In the table below, 13 films with (100) faces are listed together with their surface energy and density of states near the Fermi level, which were calculated with PBE using GPAW.

| crystal | crystal structure | film | surface energy (J/m²) | DOS within 0.2 eV of the Fermi level (states/eV per atom) |
|---|---|---|---|---|
| Mo3B2(100) | P4/mbm | 9.0 Å | 3.0 | 0.490 |
| FeCoB2(100) | Pmn2_1 | 7.5 Å | 3.0 | 0.619 |
| TaNbN(100) | P4/nmm | 7.9 Å | 2.4 | 0.729 |
| Ni4Pt3(100) | C2/m | 16.0 Å | 2.0 | 1.584 |
| Hf3WO8(100) | Cmmm | 3.4 Å | 1.7 | 0.974 |
| TiAg(100) | P4/nmm | 8.7 Å | 1.6 | 0.907 |
| WP2(100) | C2/m | 7.4 Å | 1.5 | 0.537 |
| AlCu(100) | C2/m | 15.9 Å | 1.5 | 0.273 |
| LaAl3Au(100) | I4mm | 6.6 Å | 1.2 | 0.586 |
| Ti4CS(100) | I-4m2 | 4.5 Å | 1.0 | 0.780 |
| Al4Cu3(100) | C2/m | 13.1 Å | 1.0 | 0.344 |
| LiYAlSi2(100) | Imm2 | 4.0 Å | 1.0 | 0.559 |
| SrPd2As2(100) | P4/nmm | 4.5 Å | 0.7 | 0.740 |

Within this table, the density of states near the Fermi level gives no clear indication of the surface energy. The highest density of states near the Fermi level in the table is found for Ni4Pt3(100) (1.584 states/eV per atom), the lowest for AlCu(100) (0.273 states/eV per atom). Although the density of states near the Fermi level of TaNbN(100) (0.729 states/eV per atom) is close to that of SrPd2As2(100) (0.740 states/eV per atom), their surface energy differs clearly: 2.4 J/m² against 0.7 J/m².